Runs in VASP with PBE gave the elastic constant C12, net spin moment per atom and minimum optical phonon frequency of the 7 crystals that contain manganese listed in the table.

```
crystal     structure  C12 (GPa)  net moment per atom (μB)  min. optical phonon at Γ (cm⁻¹)
MnAs2O6         P-31m      134.4                       0.6                            143.4
MnGaCo2       Heusler      164.6                       1.0                            221.4
MnHgSi   half-Heusler       72.8                       1.5                            138.8
MnZnSO           P3m1       69.1                       1.2                             76.6
TiMnCo2       Heusler      135.6                       1.2                            213.1
Li2MnSn       Heusler       36.1                       1.1                            114.4
MnAgSi   half-Heusler       90.7                       1.3                            182.5
```

MnGaCo2 came out with the highest elastic constant C12 (164.6 GPa), while Li2MnSn had the lowest elastic constant C12 (36.1 GPa). Crystals with a higher elastic constant C12 mostly had a higher minimum optical phonon frequency as well. Against this tendency, the minimum optical phonon frequency of MnAs2O6 (143.4 cm⁻¹) was lower than that of MnAgSi (182.5 cm⁻¹), even though MnAs2O6 had the higher elastic constant C12 (134.4 GPa against 90.7 GPa). The minimum optical phonon frequency of MnAs2O6 (143.4 cm⁻¹) differed clearly from that of TiMnCo2 (213.1 cm⁻¹), even though their elastic constant C12 was nearly equal (134.4 GPa and 135.6 GPa).